Computed substitution energy, change in volume per atom and distance to the site's neighbours for point defects in crystals that contain molybdenum

The values in the table are the substitution energy, change in volume per atom and distance to the site's neighbours of 11 point defects in crystals that contain molybdenum, each calculated with r2SCAN+SOC in the unnamed code.

```
crystal  crystal structure                      defect  substitution energy (eV)  change in volume (%)  mean distance to neighbours (Å)
MoN                 P6_3mc  La-doped, cell of 32 atoms                      2.00                   4.6                             2.40
WMoO6                 P4cc   V-doped, cell of 32 atoms                      1.11                   2.0                             1.82
VMoB4                 Pmmm   W-doped, cell of 24 atoms                      2.13                   1.4                             2.37
Mo3Se4                 R-3   I-doped, cell of 28 atoms                      0.04                   1.0                             2.80
MoSi2               I4/mmm  Al-doped, cell of 27 atoms                      0.14                   0.6                             2.64
Mo3Sn                Pm-3n  Bi-doped, cell of 32 atoms                      1.95                   0.6                             2.88
Mo3Te4                 R-3   I-doped, cell of 28 atoms                     -0.35                   0.4                             2.80
PtMo3                Pm-3n  Pd-doped, cell of 32 atoms                      0.83                  -0.1                             2.78
GaMo2C            P6_3/mmc  Si-doped, cell of 32 atoms                      0.04                  -0.4                             2.86
W2MoSi6               C222   V-doped, cell of 36 atoms                     -0.31                  -0.5                             2.57
InMo6As               Pm-3  Si-doped, cell of 32 atoms                     -1.87                  -1.5                             2.73
```

Among these crystals, La-doped MoN had the largest change in volume per atom, at 4.6 %, and Si-doped InMo6As the smallest, at -1.5 %. Broadly, the crystals with the larger changes in volume per atom were also those with the higher substitution energies. A counterexample came from I-doped Mo3Se4 and Pd-doped PtMo3: with 1.0 % the change in volume per atom of I-doped Mo3Se4 was larger than the -0.1 % of Pd-doped PtMo3, but its substitution energy of 0.04 eV was lower than 0.83 eV.